### Comparing crystals that contain indium by minimum optical phonon frequency, mean nearest-neighbour distance and Fermi velocity

The table below lists the minimum optical phonon frequency, mean nearest-neighbour distance and Fermi velocity of 7 crystals that contain indium, all calculated with PBEsol in the unnamed plane-wave code.

```
crystal   structure  min. optical phonon at Γ (cm⁻¹)  mean nearest-neighbour distance (Å)  mean Fermi velocity (×10⁵ m/s)
In3Au          Pmm2                            10.66                                 3.13                           12.43
InAgSn          R3m                            41.68                                 2.93                           10.58
InSn      NiAs type                            75.99                                 3.06                           10.41
InCuAuPd       P3m1                           103.25                                 2.61                            8.14
MnInNi2     Heusler                           158.18                                 2.58                            4.65
InRu2W      Heusler                            92.66                                 2.71                            2.14
InCuO2          R3m                            53.77                                 2.05                            1.92
```

One trend stands out: when the Fermi velocity is higher, the mean nearest-neighbour distance is in most cases larger too. Exceptions do occur, such as InAgSn compared with InSn. With 10.58 ×10⁵ m/s against 10.41 ×10⁵ m/s, InAgSn has the higher Fermi velocity, but its mean nearest-neighbour distance (2.93 Å) is smaller than that of InSn (3.06 Å). Among these crystals, In3Au has the largest mean nearest-neighbour distance (3.13 Å). The smallest value, 2.05 Å, is found for InCuO2.